# Computed values of density and minimum direct gap for crystals that contain ruthenium

The following values of density and minimum direct gap were obtained from r2SCAN+rVV10 calculations in VASP for 10 crystals that contain ruthenium. The column of mean atomic mass requires no calculation, as it is determined by the formula.

| crystal | density (g/cm³) | mean atomic mass (u) | minimum direct gap (eV) |
|---|---|---|---|
| RuO4 (C2/c) | 3.88 | 33.01 | 2.61 |
| RuO4 (P-43n) | 3.88 | 33.01 | 2.58 |
| RuSe2 (Pnnm) | 7.84 | 86.34 | 1.36 |
| RuP2 (Pnnm) | 6.23 | 54.34 | 1.13 |
| RuAs2 (Pnnm) | 8.29 | 83.64 | 0.95 |
| RuSe2 (Pa-3) | 8.13 | 86.34 | 0.77 |
| RuSb2 (Pnnm) | 8.94 | 114.86 | 0.61 |
| Ru4Si3Ge (R3) | 8.77 | 70.15 | 0.37 |
| Ru2SiGe (P2_1) | 9.21 | 75.71 | 0.33 |
| HfAlIrRu (F-43m) | 13.68 | 124.69 | 0.26 |

The minimum direct gap is largest for RuO4 (C2/c), at 2.61 eV, and smallest for HfAlIrRu, at 0.26 eV. The density broadly runs against the minimum direct gap: where the minimum direct gap is larger, the density is mostly lower. One exception concerns RuSe2 (Pnnm) and RuP2. The minimum direct gap is larger for RuSe2 (Pnnm) (1.36 eV) than for RuP2 (1.13 eV), while the density of RuSe2 (Pnnm), at 7.84 g/cm³, is higher than that of RuP2, at 6.23 g/cm³. For RuP2 1.13 eV, RuAs2 0.95 eV, RuSb2 0.61 eV, where one element is replaced by the next one down its group, the minimum direct gap decreases at each step.